# Outward shift of the neighbours and maximum shift of a host atom of point defects in crystals that contain tin, a worked exercise

Consider the following 8 point defects in crystals that contain tin. Their outward shift of the neighbours and maximum shift of a host atom were calculated using Quantum ESPRESSO 7.5 at the LDA level, and the results are given in the table.

```
crystal      crystal structure                                                defect  mean outward shift of neighbours (Å)  max. shift of a host atom (Å)
SnTe                 rock salt                          Sn vacancy, cell of 31 atoms                                 0.006                           0.04
SiGeSnN4                P2_1/m                   Si-on-Ge antisite, cell of 28 atoms                                -0.083                           0.10
CdSnO3                     R-3                          Sn vacancy, cell of 39 atoms                                 0.186                           0.32
Si4Ge2SnC3                 R3m      C-on-Ge antisite (3-fold site), cell of 30 atoms                                -0.341                           0.34
Sn2Pb3TeSe4               I4mm  Pb vacancy (next to 5 Se and 1 Te), cell of 29 atoms                                 0.022                           0.26
SnSiO4                    Cmmm                          Si vacancy, cell of 23 atoms                                 0.198                           0.35
CaCdSn                   P-62m  Sn vacancy (next to 6 Ca and 3 Cd), cell of 26 atoms                                -0.095                           0.21
GeSn3O8                   Immm             O vacancy (site 2 of 3), cell of 23 atoms                                -0.154                           0.54
```

The largest maximum shift of a host atom in the table belongs to the O vacancy in GeSn3O8, at 0.54 Å, and the smallest to the Sn vacancy in SnTe, at 0.04 Å. Knowing the maximum shift of a host atom of a crystal in this table tells us little about its outward shift of the neighbours. Splitting the table, the mean maximum shift of a host atom is 0.40 Å for the 3 crystals that contain oxygen and 0.19 Å for the remaining ones.